The following table holds calculated values of the shear modulus and density for 10 crystals of two elements. The calculations were done with r2SCAN+rVV10 in VASP.

\begin{tabular}{lrrr}
\hline
crystal & structure & shear modulus (GPa) & density (g/cm³) \\
\hline
RbAu & CsCl type & 10.1 & 7.11 \\
HgS & P3\_221 & 14.1 & 8.03 \\
MgAg & CsCl type & 33.8 & 6.18 \\
PtSe2 & CdI2 type & 29.0 & 9.19 \\
InSb & wurtzite & 21.8 & 5.65 \\
CO2 & Pa-3 & 6.2 & 1.85 \\
YN & zinc blende & 33.0 & 4.70 \\
SiGe3 & P-4m2 & 59.3 & 4.64 \\
Si5Ge3 & P-43m & 63.8 & 3.55 \\
CdS & rock salt & 40.1 & 5.96 \\
\hline
\end{tabular}

The density ranges from 1.85 g/cm³ for CO2 to 9.19 g/cm³ for PtSe2. In this table, the density does not follow the shear modulus in any clear way.